The volume per atom and density of crystals of space group Amm2

The table lists the calculated volume per atom and density of 8 crystals of space group Amm2, obtained at the PBEsol level with VASP. No calculation was needed for the mean atomic mass, which followed from each formula.

```
crystal	mean atomic mass (u)	volume per atom (Å³)	density (g/cm³)
Li4SiPCN3	14	16.2	1.4
Li8SiSnO8	18	9.8	3.1
ZrNb2N3	53	11.1	8.0
LiAg3Pd2H4	55	10.6	8.6
Ga4AsP3	56	20.7	4.5
ZrHf2Ti5N4	62	13.3	7.8
Ta2SN	102	13.8	12.3
TaAlRu	103	15.2	11.2
```

Broadly, the crystals with the higher mean atomic masses were also those with the higher densities. The tendency did not hold for Ga4AsP3 and ZrNb2N3. Although Ga4AsP3 had the higher mean atomic mass, 56 u against 53 u, its density was lower (4.5 g/cm³ against 8.0 g/cm³). At first sight Ga4AsP3 might have been expected to be the denser material, since its atoms were heavier. Each of them, however, occupied 20.7 Å³ against 11.1 Å³ in ZrNb2N3. With density equal to mean atomic mass over volume per atom, that tipped the balance toward ZrNb2N3.